The table lists 21 crystals that contain caesium with their longitudinal speed of sound, Poisson's ratio and Young's modulus. We calculate all values with r2SCAN in VASP.

```
crystal                     longitudinal speed of sound (km/s)  Poisson's ratio  Young's modulus (GPa)
CsAu (CsCl type)                                         1.881             0.26                     20
CsCaF3 (cubic perovskite)                                4.857             0.26                     79
Cs2PtI6 (Fm-3m)                                          1.857             0.26                     15
CsSbO3 (cubic perovskite)                                6.178             0.19                    247
Cs2ReCl6 (Fm-3m)                                         2.402             0.27                     18
CsPbI3 (P4/mbm)                                          2.302             0.32                     18
CsHgCl3 (cubic perovskite)                               3.279             0.33                     35
CsCdCl3 (cubic perovskite)                               3.829             0.29                     44
CsRbPtI6 (F-43m)                                         1.913             0.28                     15
Cs4SeS (R-3m)                                            2.407             0.33                     14
Cs4TeS (R-3m)                                            2.245             0.35                     11
CsPbI3 (Pnma)                                            2.023             0.29                     16
Cs2PtH6 (Fm-3m)                                          2.247             0.32                     15
CsSnI3 (cubic perovskite)                                2.601             0.29                     23
CsCdI3 (cubic perovskite)                                2.749             0.29                     28
Cs2AgBiBr6 (Fm-3m)                                       2.794             0.33                     26
Cs2HfI6 (Fm-3m)                                          1.907             0.26                     14
CsPbBr3 (cubic perovskite)                               2.707             0.31                     24
CsRbCd2Br6 (Fm-3m)                                       3.252             0.30                     36
CsCdBr3 (cubic perovskite)                               3.209             0.29                     37
CsGeI3 (cubic perovskite)                                2.838             0.24                     32
```

The longitudinal speed of sound and the Young's modulus tend to rise together. A higher longitudinal speed of sound usually goes with a higher Young's modulus. CsAu has a longitudinal speed of sound of 1.881 km/s and a Young's modulus of 20 GPa. Cs4SeS has a higher longitudinal speed of sound, 2.407 km/s. Its Young's modulus, 14 GPa, is nonetheless lower. This pair goes against the trend. The Young's modulus of CsSbO3 is 247 GPa. This is the highest value here. The lowest value belongs to Cs4TeS, at 11 GPa. Replace one element by the next one down its group: CsCdCl3 44 GPa, CsCdBr3 37 GPa, CsCdI3 28 GPa. The Young's modulus decreases at each step.